The following table contains the calculated maximum shift of a host atom, defect formation energy and outward shift of the neighbours for 9 point defects in crystals that contain sulfur. All values were obtained with PET-OMat-S in UPET.

```
crystal	crystal structure	defect	max. shift of a host atom (Å)	defect formation energy (eV)	mean outward shift of neighbours (Å)
Pb3TeSeS	P3m1	Se-on-Pb antisite (next to 3 S and 3 Se), cell of 24 atoms	0.18	2.16	0.066
Cu3PS4	Pmn2_1	S-on-Cu antisite (site 2 of 2), cell of 32 atoms	0.62	2.13	0.225
ZnCu2GeS4	I-42m	Zn vacancy, cell of 31 atoms	0.12	1.95	-0.104
KSbS2	C2/c	S-on-Sb antisite, cell of 32 atoms	0.29	1.76	-0.151
CrCuS2	R3m	S-on-Cu antisite, +3% biaxial strain in the (0001) plane, cell of 28 atoms	0.47	1.69	0.101
Pb4TeS3	Amm2	Pb vacancy (site 1 of 3), cell of 31 atoms	0.18	1.68	0.031
Cd4SeS3	P3m1	S-on-Se antisite, cell of 32 atoms	0.11	-0.08	-0.079
Lu4Se3S	Pm-3m	Lu vacancy (next to 2 S and 4 Se), cell of 31 atoms	0.08	-0.30	-0.031
MgZn3HgS5	R3m	Mg-on-Zn antisite (site 2 of 3), cell of 30 atoms	0.08	-1.25	0.075
```

- On the whole, the maximum shift of a host atom and the defect formation energy rose together: crystals whose maximum shift of a host atom was larger mostly also had a higher defect formation energy.
- Compared with the Se-on-Pb antisite in Pb3TeSeS, the S-on-Cu antisite in CrCuS2 had a larger maximum shift of a host atom (0.47 Å against 0.18 Å) but a lower defect formation energy (1.69 eV against 2.16 eV), contrary to the trend.
- The 3 crystals that contain copper had a mean maximum shift of a host atom of 0.40 Å, compared with 0.15 Å for the remainder.